Calculated mean nearest-neighbour distance and elastic constant C11 of crystals that contain gallium

This table summarises the mean nearest-neighbour distance and elastic constant C11 of 9 crystals that contain gallium. The values are not measured but were calculated with SevenNet-0 in SevenNet. Unlike the other quantities, the mean atomic mass is not calculated but derived from the chemical formula.

| crystal | structure | mean nearest-neighbour distance (Å) | mean atomic mass (u) | C11 (GPa) |
|---|---|---|---|---|
| ScGa2InO6 | P-3m1 | 2.003 | 39.52 | 253.1 |
| AlGa3In2N6 | P3m1 | 1.989 | 45.82 | 262.1 |
| LiGa2 | P6/mmm | 2.693 | 48.80 | 64.8 |
| Ga2GeS | I-42d | 2.457 | 61.03 | 51.1 |
| GaIn6N7 | R3m | 2.138 | 61.19 | 195.6 |
| GaBiO3 | R32 | 2.099 | 65.34 | 247.8 |
| GaIn3Sb2P2 | R3m | 2.599 | 89.96 | 63.6 |
| AlGaAu | half-Heusler | 2.652 | 97.89 | 90.4 |
| LaGaHg | P-6m2 | 2.975 | 136.41 | 74.4 |

The table shows a broad inverse tendency: where the elastic constant C11 is higher, the mean nearest-neighbour distance is usually smaller. LaGaHg departs from this tendency. Its elastic constant C11 is higher than that of Ga2GeS (74.4 GPa against 51.1 GPa), yet its mean nearest-neighbour distance is larger (2.975 Å against 2.457 Å). A mean elastic constant C11 of 193.6 GPa is found for the 4 crystals that contain indium, as against 105.7 GPa for the rest of the table. The elastic constant C11 ranges from 51.1 GPa for Ga2GeS to 262.1 GPa for AlGa3In2N6.

Calculations such as these do not indicate whether all of the crystals can be made. Certain of them exist solely on paper.